# Table of density of states near the Fermi level and mean nearest-neighbour distance for films that contain carbon

The table lists density of states near the Fermi level and mean nearest-neighbour distance for 14 films that contain carbon, calculated with PBEsol in GPAW.

```
crystal,crystal structure,film,DOS within 0.2 eV of the Fermi level (states/eV per atom),mean nearest-neighbour distance (Å)
HfC(001),rock salt,11.5 Å,0.148,2.2652
TiTaAl2C4(010),C2/m,6.2 Å,0.194,2.0712
ZrTaC2(11-20),R-3m,8.0 Å,0.295,2.1652
LiC6(10-10),P6/mmm,7.5 Å,0.308,1.4871
LaC2(100),I4/mmm,7.8 Å,0.343,1.7375
MoSi2C3(010),Imm2,9.6 Å,0.354,1.8445
TaNb2C3(010),Immm,8.9 Å,0.384,2.1255
TiC(110),rock salt,9.1 Å,0.393,2.0778
Si2GeSnC2(010),Cm,5.1 Å,0.404,1.9858
GeC(001),rock salt,6.5 Å,0.443,2.1534
VGaC2(11-20),P3m1,6.7 Å,0.470,1.8796
TaVC2(10-10),R-3m,5.3 Å,0.498,1.9643
Nb6C5(110),C2/m,4.5 Å,0.722,2.0630
NbV3C2(10-10),–,"10 Å, Nb at the surface",0.745,2.0100
```

HfC(001) has the lowest density of states near the Fermi level in the table, at 0.148 states/eV per atom. The highest density of states near the Fermi level, 0.745 states/eV per atom, is found for NbV3C2(10-10). A relation between density of states near the Fermi level and mean nearest-neighbour distance cannot be made out from these values. Mean density of states near the Fermi level: 0.617 states/eV per atom for the 3 crystals that contain niobium, 0.350 states/eV per atom for the rest.